### Calculated formation energy and volume per atom of crystals of space group Imm2

PET-OMat-S calculations in UPET give the formation energy and volume per atom of the 17 crystals of space group Imm2 listed here. Unlike the other columns, the mean atomic mass comes from the formula alone.

| crystal | formation energy (eV/atom) | mean atomic mass (u) | volume per atom (Å³) |
|---|---|---|---|
| Al4InSb5 | -0.13 | 83 | 31.4 |
| GaSb2AsP2 | 0.20 | 75 | 27.3 |
| In2GeTe2S2 | -0.20 | 89 | 27.0 |
| Si3Ge10Sn3 | 0.05 | 73 | 25.4 |
| Al5As4P | -0.51 | 47 | 23.0 |
| Ga3P2N | -0.33 | 48 | 17.4 |
| CoPtRuSi6 | -0.42 | 58 | 14.5 |
| TiNb3N2 | -0.94 | 59 | 13.7 |
| YScBN3 | -0.83 | 31 | 12.0 |
| Ta3CN2 | -0.90 | 97 | 11.7 |
| Ta5VC3N3 | -0.70 | 86 | 11.6 |
| ZrHf2Nb2N5 | -1.47 | 70 | 11.5 |
| HfNb2CN2 | -1.11 | 67 | 11.5 |
| Li3CoNi5Ge3 | -0.35 | 49 | 11.3 |
| TiTaNbN3 | -1.24 | 61 | 10.5 |
| TiNbVN3 | -1.23 | 39 | 9.9 |
| Si3Ge3N8 | -0.47 | 30 | 9.3 |

The volume per atom ranges from 9.3 Å³ for Si3Ge3N8 to 31.4 Å³ for Al4InSb5. Volume per atom and formation energy tend to rise together, with a larger volume per atom mostly paired with a higher formation energy. TiNb3N2 and Li3CoNi5Ge3 run against this: TiNb3N2 has the larger volume per atom (13.7 Å³ against 11.3 Å³), yet its formation energy is lower (-0.94 eV/atom against -0.35 eV/atom). Similar volume per atom does not mean similar formation energy: ZrHf2Nb2N5 and Li3CoNi5Ge3 have 11.5 Å³ and 11.3 Å³, but -1.47 eV/atom and -0.35 eV/atom.